My calculations with LDA in CP2K 2026.2 gave the band gap, density and lattice parameter a of the 6 crystals of space group I-42d that contain tellurium shown in the table. Unlike the other columns, the mean atomic mass comes from the formula and not from the calculations.

| crystal | band gap (eV) | density (g/cm³) | mean atomic mass (u) | a (Å) |
|---|---|---|---|---|
| Zn2TeSe | 1.202 | 5.73 | 84.3 | 5.8065 |
| Mg2TeSe | 2.115 | 3.62 | 63.8 | 6.1750 |
| TlCuTe2 | 0.000 | 7.18 | 130.8 | 6.2271 |
| GaAgTe2 | 0.248 | 6.11 | 108.2 | 6.2391 |
| Cd2TeSe | 0.461 | 5.89 | 107.8 | 6.2450 |
| Hg2TeSe | 0.000 | 8.16 | 151.9 | 6.2789 |

Crystals with a higher density mostly have a larger lattice parameter a as well, though this is a tendency and not a strict rule. For TlCuTe2 and Cd2TeSe, the relation is reversed. The density of TlCuTe2 is higher (7.18 g/cm³ against 5.89 g/cm³), but its lattice parameter a is smaller (6.2271 Å against 6.2450 Å).

Compared with measured band gaps, those from LDA are usually too small.